For each of 6 crystals that contain oxygen, the elastic constant C33, effective electron mass, minimum optical phonon frequency and elastic constant C11 were calculated with WC, using SIESTA 5.4.2, and are entered in the table.

| crystal | C33 (GPa) | electron mass (mₑ) | min. optical phonon at Γ (cm⁻¹) | C11 (GPa) |
|---|---|---|---|---|
| BaLi2O2 (I4_1/amd) | 136.67 | 0.4 | -60 | 108.5 |
| LaCuO2 (P6_3/mmc) | 215.20 | 0.8 | 31 | 169.8 |
| Sr3ZrTi2O9 (P-3m1) | 302.64 | 0.6 | 32 | 321.1 |
| Ba2CaB2O6 (R-3m) | 84.40 | 0.5 | 47 | 168.9 |
| KLiNb2O6 (R3) | 194.94 | 1.2 | 61 | 158.4 |
| ScAlO3 (R-3) | 320.70 | 2.7 | 235 | 367.0 |

The effective electron mass broadly follows the minimum optical phonon frequency: a higher minimum optical phonon frequency usually comes with a larger effective electron mass. The trend fails for Ba2CaB2O6 and LaCuO2. Although the minimum optical phonon frequency of Ba2CaB2O6 is higher (47 cm⁻¹, against 31 cm⁻¹), its effective electron mass is smaller, at 0.5 mₑ against 0.8 mₑ. Frequencies listed as negative are imaginary. Where they occur, the structure is not stable in this form. Whether every crystal here can be made is not something these calculations show. Some are purely on paper.